## Formation energy and volume per atom of crystals of space group Fm-3m that contain copper

The table lists formation energy and volume per atom for 6 crystals of space group Fm-3m that contain copper, calculated with PBEsol in GPAW 26.7.0. Unlike the other columns, the mean atomic mass comes from the formula and was not calculated.

```
crystal    formation energy (eV/atom)  volume per atom (Å³)  mean atomic mass (u)
K2CuPbCl6                      -1.307                  26.7                    56
K2YCuI6                        -1.284                  38.5                    99
K2CuSbCl6                      -1.263                  26.1                    48
K2CuPbBr6                      -1.154                  31.5                    83
K2CuPbI6                       -0.918                  39.2                   111
AlCu3                          -0.181                  12.1                    54
```

- K2CuPbI6 tops the table in volume per atom with 39.2 Å³, while AlCu3 comes last with 12.1 Å³.
- In most pairs, the crystal with the higher mean atomic mass also has the larger volume per atom.
- Compare AlCu3 with K2CuSbCl6. With 54 u, AlCu3 has a higher mean atomic mass than K2CuSbCl6 (48 u), and still its volume per atom of 12.1 Å³ is smaller than that of K2CuSbCl6, which is 26.1 Å³.
- The volume per atom grows steadily along K2CuPbCl6 26.7 Å³, K2CuPbBr6 31.5 Å³, K2CuPbI6 39.2 Å³, where a single element is replaced by the next one down its group.